**Films that contain germanium: density of states near the Fermi level and work function**

The table below lists density of states near the Fermi level and work function for 11 films that contain germanium. All values were calculated with PBE+rVV10L in VASP 6.6.1. The structures were not relaxed with the method used here. That step was done with PBE.

```
crystal            crystal structure                     film  DOS within 0.2 eV of the Fermi level (states/eV per atom)  work function (eV)
Ni2SiGe(010)                  P2_1/m                    6.9 Å                                                       0.46               4.716
NiRuGe2(100)                    P2_1                    4.8 Å                                                       0.45               4.534
Mn3Cr2Al5Ge5(100)                  –  10 Å, Cr at the surface                                                       0.54               4.524
Mn3Al5Fe2Ge5(100)                  –  10 Å, Fe at the surface                                                       0.54               4.572
NiGe(100)                       Pnma                   13.5 Å                                                       0.48               4.651
TiGe2(010)                      Fddd                    6.5 Å                                                       0.52               4.606
Pt4SiGe(010)                    C2/m                    8.0 Å                                                       0.53               5.102
LaIrGe3(100)                    I4mm                   11.2 Å                                                       0.37               4.042
WMoSi2Ge2(010)                  Amm2                    9.3 Å                                                       0.51               4.414
NbGe2(0001)                   P6_222                    6.8 Å                                                       1.01               4.304
TiVSi3Ge(100)                     C2                    8.3 Å                                                       0.65               4.366
```

I see no clear relation between density of states near the Fermi level and work function in this table. NbGe2(0001) has the highest density of states near the Fermi level in the table, at 1.01 states/eV per atom. LaIrGe3(100) has the lowest, at 0.37 states/eV per atom.